We calculated the lattice parameter a and minimum optical phonon frequency of 12 crystals of space group I-4m2 with Stillinger-Weber, using LAMMPS. The table shows the results. The mean atomic mass in the table is not a calculated result but follows directly from the formula.

| crystal | a (Å) | min. optical phonon at Γ (cm⁻¹) | mean atomic mass (u) |
|---|---|---|---|
| Cd2HgS3 | 4.13 | 81.52 | 87 |
| Cd2HgSe3 | 4.28 | 65.95 | 110 |
| Zn2HgTe2Se | 4.24 | 58.97 | 111 |
| Cd2HgTe3 | 4.58 | 51.92 | 135 |
| Cd5Te2S3 | 4.27 | 51.11 | 91 |
| Cd3Hg2SeS4 | 4.15 | 49.25 | 95 |
| Cd4HgSe5 | 4.28 | 46.71 | 105 |
| CdHg4S5 | 4.14 | 45.21 | 108 |
| Cd5Te3Se2 | 4.45 | 43.63 | 110 |
| ZnCd4Te4Se | 4.46 | 40.40 | 110 |
| CdHg4Te5 | 4.57 | 30.51 | 155 |
| ZnHg6S7 | 4.09 | 25.78 | 107 |

The highest minimum optical phonon frequency belongs to Cd2HgS3, at 81.52 cm⁻¹, while ZnHg6S7 has the lowest, at 25.78 cm⁻¹. In this table, the mean atomic mass and the minimum optical phonon frequency show no clear relation.